# Table of volumes per atom for crystals of space group C2/m

This table gives 7 crystals of space group C2/m with their volumes per atom, calculated in UPET 0.3.1 with PET-OMat-S. Mean atomic mass is not a calculated result. It follows from the formula.

| crystal | mean atomic mass (u) | volume per atom (Å³) |
|---|---|---|
| Al7Cu | 31.55 | 15.73 |
| LiMgAgTe2 | 78.86 | 29.50 |
| Co2Cu4Ag | 68.56 | 12.48 |
| Nb2VN3 | 46.46 | 10.22 |
| VReSi4 | 58.25 | 12.92 |
| MgV2O6 | 24.69 | 13.89 |
| Na2In3AgS6 | 57.56 | 21.15 |

Of all entries, LiMgAgTe2 has the largest volume per atom, 29.50 Å³, and Nb2VN3 the smallest volume per atom, 10.22 Å³. Between volume per atom and mean atomic mass the table shows no evident link. Crystals that contain silver (3 of them) average 21.04 Å³ in volume per atom. The others average 13.19 Å³.